The table lists Debye temperature, elastic constant C33 and elastic constant C11 for 14 crystals that contain silver, calculated with PET-OMat-S in UPET 0.3.1.

| crystal | elastic Debye temperature (K) | C33 (GPa) | C11 (GPa) |
|---|---|---|---|
| Hf2FeAgO6 (R3) | 374.6 | 205 | 277 |
| Al6Co3AgPt2 (P-3m1) | 313.7 | 259 | 246 |
| Zr2AgC (P6_3/mmc) | 320.7 | 163 | 197 |
| CuAg2O2 (R-3m) | 236.7 | 180 | 174 |
| AlCoAg2 (R-3m) | 264.5 | 168 | 163 |
| AlCu2Ag (P-6m2) | 311.3 | 202 | 154 |
| Ti2AlAg (P4/mmm) | 383.4 | 155 | 154 |
| TiGa2Ag (P-6m2) | 345.0 | 183 | 144 |
| InCu2Ag (P-3m1) | 195.0 | 132 | 97 |
| Y4InAgHg2 (R-3m) | 184.6 | 101 | 95 |
| ZnAg2SiSe4 (I-4) | 209.7 | 60 | 70 |
| CdCuAgSiTe4 (I-4) | 184.2 | 54 | 57 |
| Ag2Cl (CdI2 type) | 145.9 | 121 | 57 |
| NaYInAg (P4mm) | 164.1 | 15 | 45 |

Debye temperature ranges from 145.9 K for Ag2Cl to 383.4 K for Ti2AlAg. Elastic constant C11 and Debye temperature tend to rise together: where elastic constant C11 is higher, Debye temperature is mostly higher. The tendency does not hold for Al6Co3AgPt2 and Ti2AlAg. Although the elastic constant C11 of Al6Co3AgPt2 (246 GPa) is higher than that of Ti2AlAg (154 GPa), its Debye temperature (313.7 K) is lower than that of Ti2AlAg (383.4 K). The 3 crystals that contain indium have a mean Debye temperature of 181.2 K, the others one of 280.9 K.